Calculated density, volume per atom and band gap for crystals of space group P-1

We look at 15 crystals of space group P-1 in this table. The density, volume per atom and band gap were calculated with HSE06+D3, using VASP. No calculation is behind the mean atomic mass. You can read it off the formula.

```
crystal          mean atomic mass (u)  density (g/cm³)  volume per atom (Å³)  band gap (eV)
ZnH14C14N2Cl2O                  10.66              1.6                  10.8           2.84
H5C9SClO                        11.57              1.7                  11.5           2.07
H3C4S2NO                        13.20              1.7                  12.8           1.99
CdH14C14N2Cl2O                  12.05              1.8                  11.2           2.88
H2C8SNF3                        13.41              1.8                  12.2           3.11
PdH12C12N2Cl4                   13.95              2.0                  11.8           2.46
HgH14C14N2Cl2O                  14.64              2.2                  11.2           2.91
HC4BrN                          20.42              2.4                  14.2           2.28
PbH22C16Br6N2F2                 19.73              2.6                  12.8           2.15
H2C9S2I2N2                      26.83              2.6                  16.8           2.19
GaHgCl4                         68.69              3.9                  29.4           3.95
ZrHfTi2S8                       51.83              4.1                  21.1           1.13
NbS3                            47.27              4.1                  19.0           1.17
Te6H2C7                         56.78              4.3                  21.8           1.06
ZrHfSe6                         92.94              6.4                  24.0           1.14
```

Compare the mean atomic mass with the density. On the whole, a higher mean atomic mass comes with a higher density. The tendency does not always hold. For GaHgCl4 the mean atomic mass is 68.69 u, for ZrHfTi2S8 it is 51.83 u. The density of GaHgCl4 is 3.9 g/cm³, which is lower than the 4.1 g/cm³ of ZrHfTi2S8. Heavier atoms do not always mean a denser crystal. In GaHgCl4, the volume per atom is 29.4 Å³, compared with 21.1 Å³ in ZrHfTi2S8. That larger volume is why GaHgCl4 ends up less dense than ZrHfTi2S8, despite its heavier atoms. ZrHfSe6 has the highest density in the table, at 6.4 g/cm³. ZnH14C14N2Cl2O has the lowest density, at 1.6 g/cm³. The mean density is 2.2 g/cm³ for the 11 crystals that contain carbon. It is 4.6 g/cm³ for all the others.